### Formation energy and lattice parameter a of crystals of space group I4/m that contain oxygen

Listed below are the formation energy and lattice parameter a of 17 crystals of space group I4/m that contain oxygen, as calculated with PBEsol in SIESTA 5.4.2. The mean atomic mass is taken from the formula of each crystal rather than from the calculations.

| crystal | formation energy (eV/atom) | a (Å) | mean atomic mass (u) |
|---|---|---|---|
| Ba2CaWO6 | -3.0182 | 5.900 | 59 |
| Ca2TaBiO6 | -2.6107 | 5.766 | 57 |
| Sr2NbRuO6 | -2.7388 | 5.579 | 47 |
| ZnGa2GeO6 | -1.2725 | 5.547 | 37 |
| ZnAl2GeO6 | -1.6123 | 5.507 | 29 |
| Sr2TaBiO6 | -2.7049 | 5.857 | 66 |
| Ba2TaBiO6 | -2.7428 | 6.009 | 76 |
| Ba2WPbO6 | -2.4966 | 6.031 | 76 |
| Sc2ZnGeO6 | -2.3840 | 5.321 | 32 |
| Ca2ZnWO6 | -2.6314 | 5.442 | 43 |
| Ba2SnPbO6 | -2.1577 | 5.927 | 70 |
| TaPb2BiO6 | -1.8268 | 5.889 | 90 |
| Sr2ZrHfO6 | -3.5623 | 5.723 | 54 |
| Sr2ZrTiO6 | -3.5356 | 5.613 | 41 |
| Sr2ZrSnO6 | -2.9517 | 5.722 | 48 |
| Sr2ZnWO6 | -2.6871 | 5.565 | 52 |
| ZnIn2GeO6 | -1.4305 | 5.459 | 46 |

The largest lattice parameter a in the table belongs to Ba2WPbO6, with 6.031 Å, and the smallest to Sc2ZnGeO6, with 5.321 Å. In most cases, the crystal with the larger lattice parameter a also has the higher mean atomic mass. An exception: ZnGa2GeO6 has a lattice parameter a of 5.547 Å and Ca2ZnWO6 one of 5.442 Å, so the lattice parameter a of ZnGa2GeO6 is larger. Even so, the mean atomic mass of ZnGa2GeO6 (37 u) is lower than that of Ca2ZnWO6 (43 u). Among the entries, 4 crystals contain barium. Their lattice parameter a averages 5.967 Å, and that of the other crystals 5.615 Å. Each step down the group in Ca2TaBiO6 5.766 Å, Sr2TaBiO6 5.857 Å, Ba2TaBiO6 6.009 Å gives a larger value of the lattice parameter a. Although Ba2CaWO6 and TaPb2BiO6 are close in lattice parameter a, at 5.900 Å and 5.889 Å, their mean atomic mass is quite different (59 u and 90 u).